## Crystals of space group Immm that contain copper: maximum zone-centre phonon frequency without LO shift, shear modulus and mean nearest-neighbour distance

This entry records maximum zone-centre phonon frequency without LO shift, shear modulus and mean nearest-neighbour distance for 10 crystals of space group Immm that contain copper. None of the values are measured: each comes from a MACE-MPA-0 calculation in MACE 0.3.16.

```
crystal      max. phonon at Γ, no LO shift (cm⁻¹)  shear modulus (GPa)  mean nearest-neighbour distance (Å)
Sr3Cu2O5                                   475.64                 57.2                               2.1567
Nb2CuSi2                                   404.04                105.0                               2.4481
Co2Ni2Cu                                   251.75                 91.8                               2.4837
Ni2Cu3                                     236.74                 59.5                               2.5140
Co3Cu2                                     234.43                 80.5                               2.4488
Co2Cu3                                     230.52                 63.9                               2.4816
Ni6Cu2AuSn3                                222.14                 32.3                               2.5711
Cu4Pt                                      217.89                 55.3                               2.5623
Ni3CuSn2                                   210.90                 40.1                               2.5420
Cu2Ru                                      201.22                 57.0                               2.5201
```

Shear modulus runs from 32.3 GPa for Ni6Cu2AuSn3 up to 105.0 GPa for Nb2CuSi2. Mean nearest-neighbour distance and shear modulus broadly run against each other here: a larger mean nearest-neighbour distance usually comes with a lower shear modulus. Co2Ni2Cu goes against this: its mean nearest-neighbour distance is larger than that of Sr3Cu2O5 (2.4837 Å against 2.1567 Å), yet its shear modulus is higher (91.8 GPa against 57.2 GPa).